This section treats 10 crystals of space group I4/mcm. The table gives their formation energy, maximum zone-centre phonon frequency without LO shift and volume per atom, each computed with PBEsol in the unnamed plane-wave code.

<table>
<tr><th>crystal</th><th>formation energy (eV/atom)</th><th>max. phonon at Γ, no LO shift (cm⁻¹)</th><th>volume per atom (Å³)</th></tr>
<tr><td>ScTlTe2</td><td>-0.723</td><td>266.20</td><td>31.730</td></tr>
<tr><td>InTe</td><td>-0.253</td><td>182.79</td><td>30.594</td></tr>
<tr><td>GaInTe2</td><td>-0.267</td><td>218.17</td><td>28.502</td></tr>
<tr><td>MgSb2</td><td>-0.056</td><td>268.59</td><td>24.655</td></tr>
<tr><td>InS</td><td>-0.445</td><td>332.12</td><td>24.109</td></tr>
<tr><td>Ti5AlSb2</td><td>-0.557</td><td>453.14</td><td>17.357</td></tr>
<tr><td>Hf2Ni</td><td>-0.349</td><td>224.78</td><td>17.264</td></tr>
<tr><td>Al5Co</td><td>-0.271</td><td>438.75</td><td>15.240</td></tr>
<tr><td>Al2Cu</td><td>-0.181</td><td>325.11</td><td>14.450</td></tr>
<tr><td>Th2InH4</td><td>-0.551</td><td>1281.16</td><td>13.693</td></tr>
</table>

Among these crystals, ScTlTe2 has the largest volume per atom, 31.730 Å³, and Th2InH4 the smallest, 13.693 Å³. The maximum zone-centre phonon frequency without LO shift and the volume per atom largely run against each other: where the maximum zone-centre phonon frequency without LO shift is higher, the volume per atom is usually smaller. Ti5AlSb2 and Al2Cu depart from the trend. With a maximum zone-centre phonon frequency without LO shift of 453.14 cm⁻¹, Ti5AlSb2 exceeds Al2Cu (325.11 cm⁻¹), yet the volume per atom of Ti5AlSb2, 17.357 Å³, is larger than that of Al2Cu, 14.450 Å³. A comparison of ScTlTe2 with GaInTe2 gives one more exception. The maximum zone-centre phonon frequency without LO shift is higher for ScTlTe2 (266.20 cm⁻¹) than for GaInTe2 (218.17 cm⁻¹), but the volume per atom is larger for ScTlTe2 (31.730 Å³) than for GaInTe2 (28.502 Å³). A mean volume per atom of 30.275 Å³ characterizes the 3 crystals that contain tellurium, compared with 18.110 Å³ for the others.